## Computed band gap, electron affinity and ionisation energy of films that contain phosphorus

The table lists the band gap, electron affinity and ionisation energy of 11 films that contain phosphorus, calculated with PBEsol in SIESTA. These calculations use structures previously relaxed with r2SCAN.

| crystal | crystal structure | film | band gap (eV) | electron affinity (eV) | ionisation energy (eV) |
|---|---|---|---|---|---|
| NaSnP(11-20) | P6_3mc | 7.9 Å | 0.97 | 2.485 | 3.450 |
| CaCuP(11-20) | P6_3/mmc | 8.0 Å | 0.84 | 2.645 | 3.486 |
| Al2SbP(11-20) | P3m1 | 14.3 Å | 0.68 | 3.905 | 4.590 |
| In3AsPN(11-20) | P3m1 | 6.0 Å | 0.46 | 4.388 | 4.844 |
| Al3AsPN(010) | Imm2 | 3.7 Å | 1.31 | 3.582 | 4.889 |
| BP(10-10) | wurtzite | 16.5 Å | 0.42 | 4.480 | 4.902 |
| AlGaAsP(010) | Cm | 11.8 Å | 1.03 | 4.163 | 5.191 |
| GaInP2(11-20) | R3m | 6.0 Å | 0.55 | 4.682 | 5.231 |
| AlGa2As2P(010) | Cm | 5.9 Å | 0.36 | 4.896 | 5.254 |
| Ga2PN(11-20) | P3m1 | 3.5 Å | 2.25 | 3.088 | 5.336 |
| B2PN(11-20) | R3m | 5.8 Å | 1.14 | 4.217 | 5.357 |

Ga2PN(11-20) has the largest band gap in the table, at 2.25 eV, and AlGa2As2P(010) the smallest, at 0.36 eV. In general, where the band gap is larger, the electron affinity is smaller.

The trend fails for Al3AsPN(010) against NaSnP(11-20): Al3AsPN(010) leads in band gap (1.31 eV against 0.97 eV), but its electron affinity is larger (3.582 eV against 2.485 eV). CaCuP(11-20) and B2PN(11-20) form another counterexample. B2PN(11-20) carries the larger band gap of the two, 1.14 eV to 0.84 eV, yet B2PN(11-20) ends up with a larger electron affinity, 4.217 eV versus 2.645 eV. The mean band gap is 1.29 eV over the 4 crystals that contain nitrogen and 0.69 eV over the others.